Listed below are 7 crystals that contain selenium. Their band gap and effective hole mass were calculated in VASP with r2SCAN+D3(BJ).

| crystal | band gap (eV) | hole mass (mₑ) |
|---|---|---|
| BiSbSe3 (Cm) | 0.4 | 0.3 |
| Sb4Te4SeS (Cm) | 0.5 | 0.3 |
| Sb5As3Se12 (Pm) | 0.8 | 0.8 |
| Mo2Se3S (Imm2) | 0.8 | 0.9 |
| Mo4TeSe7 (Cm) | 0.9 | 1.0 |
| Sn4Se5S3 (Cm) | 1.1 | 0.9 |
| Se2C (Pnma) | 2.2 | 1.1 |

Band gap is largest for Se2C (2.2 eV) and smallest for BiSbSe3 (0.4 eV). On the whole, the larger the effective hole mass, the larger the band gap. An exception is Mo4TeSe7: its effective hole mass is larger than that of Sn4Se5S3 (1.0 mₑ against 0.9 mₑ), yet its band gap is smaller (0.9 eV against 1.1 eV).